Table of crystals of two elements with formation energy, mean nearest-neighbour distance and maximum zone-centre phonon frequency without LO shift

We calculate formation energy, mean nearest-neighbour distance and maximum zone-centre phonon frequency without LO shift for 11 crystals of two elements with PET-OMat-S, running UPET 0.3.1, and list the results below.

| crystal | structure | formation energy (eV/atom) | mean nearest-neighbour distance (Å) | max. phonon at Γ, no LO shift (cm⁻¹) |
|---|---|---|---|---|
| Fe4C | Pm-3m | 0.10 | 2.04 | 656 |
| TiCu | R-3m | 0.09 | 2.70 | 243 |
| Fe2Pd | P-3m1 | 0.07 | 2.60 | 244 |
| Nb3Cu | Cu3Au type | 0.15 | 2.88 | 227 |
| PdSn | NiAs type | -0.51 | 2.77 | 201 |
| SrPt2 | cubic Laves | -0.87 | 2.94 | 180 |
| Co4Rh | R-3m | 0.06 | 2.49 | 260 |
| VGa | Cmcm | -0.12 | 2.54 | 295 |
| NiW3 | Cu3Au type | 0.18 | 2.76 | 223 |
| LaAu | Cmcm | -0.85 | 3.17 | 112 |
| CoAg | NiAs type | 0.44 | 2.71 | 215 |

We see a general tendency for a larger mean nearest-neighbour distance to go with a lower maximum zone-centre phonon frequency without LO shift. Compare Nb3Cu with CoAg: the mean nearest-neighbour distance of Nb3Cu is larger (2.88 Å against 2.71 Å), and still its maximum zone-centre phonon frequency without LO shift is higher, at 227 cm⁻¹ against 215 cm⁻¹.